# A table of mean nearest-neighbour distance and density for crystals of three elements

This table gathers mean nearest-neighbour distance and density for 14 crystals of three elements. All of them came from PBE calculations run in CP2K.

\begin{tabular}{lrr}
\hline
crystal & mean nearest-neighbour distance (Å) & density (g/cm³) \\
\hline
LuPtSn (P-62m) & 2.87 & 12.583 \\
VAlS4 (Cmmm) & 2.32 & 3.099 \\
Ta3SbS10 (P4mm) & 2.33 & 3.034 \\
Ca2As2O7 (C2/m) & 1.83 & 3.426 \\
BaLi4N2 (I4\_1/amd) & 2.13 & 2.956 \\
LiScF4 (R-3m) & 2.12 & 3.068 \\
LaNi2As2 (P4/nmm) & 2.58 & 7.705 \\
Si4Ge3Sn (R3m) & 2.43 & 3.953 \\
BaBiO3 (C2/m) & 2.31 & 7.464 \\
GaCo4Ge3 (Pmc2\_1) & 2.40 & 8.083 \\
LaCuSi (P6\_3/mmc) & 2.71 & 5.849 \\
Co2PtSi6 (Immm) & 2.35 & 6.376 \\
TaRuS4 (P2\_1/c) & 2.39 & 6.660 \\
TaSbS8 (P422) & 2.25 & 4.178 \\
\hline
\end{tabular}

At one end of the range was LuPtSn, with a mean nearest-neighbour distance of 2.87 Å. At the other was Ca2As2O7, with 1.83 Å. Where the mean nearest-neighbour distance was larger, the density was usually higher too. A counterexample came from Si4Ge3Sn and BaBiO3: with 2.43 Å the mean nearest-neighbour distance of Si4Ge3Sn was larger than the 2.31 Å of BaBiO3, but its density of 3.953 g/cm³ was lower than 7.464 g/cm³. Si4Ge3Sn and GaCo4Ge3 matched closely in mean nearest-neighbour distance, with 2.43 Å and 2.40 Å, while their densities of 3.953 g/cm³ and 8.083 g/cm³ were clearly apart.